The table below lists the density of states near the Fermi level, volume per atom and density of 14 crystals that contain titanium, which I calculated with HISS in the unnamed code. The mean atomic mass needs no calculation beyond the formula itself.

| crystal | DOS within 0.2 eV of the Fermi level (states/eV per atom) | mean atomic mass (u) | volume per atom (Å³) | density (g/cm³) |
|---|---|---|---|---|
| TiTa2N (P4/nmm) | 0.36 | 105.9 | 14.0 | 12.5 |
| Hf2TiN (Cmmm) | 0.38 | 104.7 | 16.3 | 10.7 |
| Ti5Ir3 (P4/mmm) | 0.20 | 102.0 | 14.9 | 11.3 |
| Ti3In (Cu3Au type) | 0.71 | 64.6 | 17.8 | 6.0 |
| TiMo2N (P4/nmm) | 0.36 | 63.4 | 12.5 | 8.4 |
| TiCu (P4/nmm) | 0.42 | 55.7 | 14.1 | 6.5 |
| Ti2V2SiGe (P4mm) | 0.37 | 49.7 | 14.3 | 5.8 |
| Ti3SbO2 (P-3m1) | 0.49 | 49.6 | 12.5 | 6.6 |
| TiNb2CN2 (I4/mmm) | 0.25 | 45.6 | 10.4 | 7.3 |
| Ti2VMoN2 (Imm2) | 0.35 | 45.1 | 11.5 | 6.5 |
| Ti3AsO2 (P-3m1) | 0.55 | 41.8 | 11.6 | 6.0 |
| TiV2N (P4/nmm) | 0.50 | 40.9 | 11.3 | 6.0 |
| TiAl2 (Cmcm) | 0.38 | 33.9 | 15.8 | 3.6 |
| Ti2VC3 (Immm) | 0.23 | 30.5 | 9.4 | 5.4 |

The density ranges from 3.6 g/cm³ for TiAl2 to 12.5 g/cm³ for TiTa2N. On the whole, the mean atomic mass is higher where the density is higher. TiNb2CN2 and Ti3In go against this. TiNb2CN2 has the higher density of the two, 7.3 g/cm³ compared with 6.0 g/cm³, but its mean atomic mass, 45.6 u, is lower than the 64.6 u of Ti3In. Density is mean atomic mass divided by volume per atom. For Ti3In the mean atomic mass is higher than for TiNb2CN2, but the volume per atom is larger still, 17.8 Å³ against 10.4 Å³. This outweighs the mass, so Ti3In comes out less dense. I see the same break in the pattern for Ti2VMoN2 compared with Ti2V2SiGe. Ti2VMoN2 has a higher density, 6.5 g/cm³ to 5.8 g/cm³, while its mean atomic mass (45.1 u) is lower than that of Ti2V2SiGe (49.7 u). Although the atoms of Ti2V2SiGe are heavier than those of Ti2VMoN2, Ti2V2SiGe is less dense. The reason is the volume per atom: 14.3 Å³ for Ti2V2SiGe against 11.5 Å³ for Ti2VMoN2. Density is mean atomic mass divided by that volume.